The densities of states near the Fermi level of crystals of space group P4/mmm

This table gives the densities of states near the Fermi level of 12 crystals of space group P4/mmm. The figures were calculated, using WC within FLEUR MaX-R8.1. The geometries used here come from an earlier relaxation with PBE. Bear in mind that the mean atomic mass is a property of the formula alone and not an output of the calculations.

```
crystal	DOS within 0.2 eV of the Fermi level (states/eV per atom)	mean atomic mass (u)
ZnInPt6	0.845	168.8
Hf2CN	0.224	95.7
Ta3NbC4	0.337	85.5
Pd2SiGe	0.500	78.4
TiIrSi2	0.537	74.1
LaTiTeO2	0.441	69.3
LiAlAg2	0.254	62.4
CaRuTeO2	0.634	60.1
FeCo2Ni	0.926	58.1
Zr2CN	0.255	52.1
LaTiSO2	0.396	50.2
Ti2CN	0.319	30.4
```

We find no clear pattern linking the density of states near the Fermi level to the mean atomic mass in this set. For the density of states near the Fermi level, the extremes are FeCo2Ni (0.926 states/eV per atom) and Hf2CN (0.224 states/eV per atom), the former being the highest and the latter the lowest.